For 11 crystals that contain copper, the table gives the mean nearest-neighbour distance, c-axis Drude plasma energy, formation energy and c-axis product of resistivity and mean free path as calculated with PBEsol using the unnamed plane-wave code.

| crystal | structure | mean nearest-neighbour distance (Å) | c-axis Drude plasma energy (eV) | formation energy (eV/atom) | c-axis product of resistivity and mean free path (×10⁻¹⁶ Ω m²) |
|---|---|---|---|---|---|
| CuAu2 | I4/mcm | 2.5526 | 7.78 | 0.046 | 8.5 |
| CuAgSi | P6_3/mmc | 2.5434 | 7.11 | 0.144 | 8.6 |
| CuPtIrRu | P3m1 | 2.6184 | 4.67 | 0.067 | 8.7 |
| Al4CuPt | I422 | 2.5599 | 6.30 | −0.460 | 10.2 |
| InCu2Ag | P-6m2 | 2.5127 | 7.31 | 0.221 | 10.3 |
| Al4CuRh | I422 | 2.5372 | 5.33 | −0.445 | 12.9 |
| AlCuPd2 | P4/mmm | 2.6196 | 5.67 | −0.637 | 13.1 |
| Al4CuRu | I422 | 2.5421 | 4.30 | −0.321 | 16.4 |
| Ta2CuRu | P4mm | 2.6411 | 3.44 | −0.109 | 18.0 |
| TiCuS2 | P-3m1 | 2.4402 | 2.37 | −1.000 | 34.0 |
| Zr2CuSb3 | P-4m2 | 2.8568 | 2.00 | −0.516 | 37.6 |

InCu2Ag has the highest formation energy in the table (0.221 eV/atom). The lowest belongs to TiCuS2 (−1.000 eV/atom). In most cases, a crystal with a larger c-axis product of resistivity and mean free path has a lower formation energy. InCu2Ag runs against this: its c-axis product of resistivity and mean free path is larger than that of CuAu2 (10.3 ×10⁻¹⁶ Ω m² against 8.5 ×10⁻¹⁶ Ω m²), yet its formation energy is higher (0.221 eV/atom against 0.046 eV/atom). Likewise, Ta2CuRu does not follow the tendency relative to Al4CuPt. Its c-axis product of resistivity and mean free path is larger (18.0 ×10⁻¹⁶ Ω m² against 10.2 ×10⁻¹⁶ Ω m²), and its formation energy is nevertheless higher (−0.109 eV/atom against −0.460 eV/atom). The c-axis product of resistivity and mean free path hardly separates Al4CuPt from InCu2Ag (10.2 ×10⁻¹⁶ Ω m² against 10.3 ×10⁻¹⁶ Ω m²), while the formation energy does (−0.460 eV/atom against 0.221 eV/atom).